## Ionisation energy, electron affinity and band gap of sheets that contain gallium

Here are 6 sheets that contain gallium with their ionisation energy, electron affinity and band gap. Every value comes from an r2SCAN calculation in GPAW 26.7.0. The crystal structures were relaxed beforehand with PBE+D3(BJ), a different method from the one used here.

| crystal | form | ionisation energy (eV) | electron affinity (eV) | band gap (eV) |
|---|---|---|---|---|
| GaCuBr4 | 3 layers | 5.338 | 4.9 | 0.427 |
| GaTe | turned 180°, Te over Ga | 5.118 | 4.0 | 1.100 |
| GaS | 4 layers | 5.956 | 3.9 | 2.017 |
| Ga2SeS | 2 layers | 5.865 | 3.7 | 2.180 |
| GaSe | single layer | 6.138 | 3.6 | 2.565 |
| AlGaCl6 | 2 layers | 8.237 | 3.9 | 4.326 |

The electron affinity spans from GaSe, at 3.6 eV, to GaCuBr4, at 4.9 eV. On the whole, the crystals with a larger band gap are the ones with a smaller electron affinity. The trend fails for AlGaCl6 and Ga2SeS. AlGaCl6 leads in band gap, 4.326 eV to 2.180 eV, and yet its electron affinity of 3.9 eV is larger than the 3.7 eV of Ga2SeS.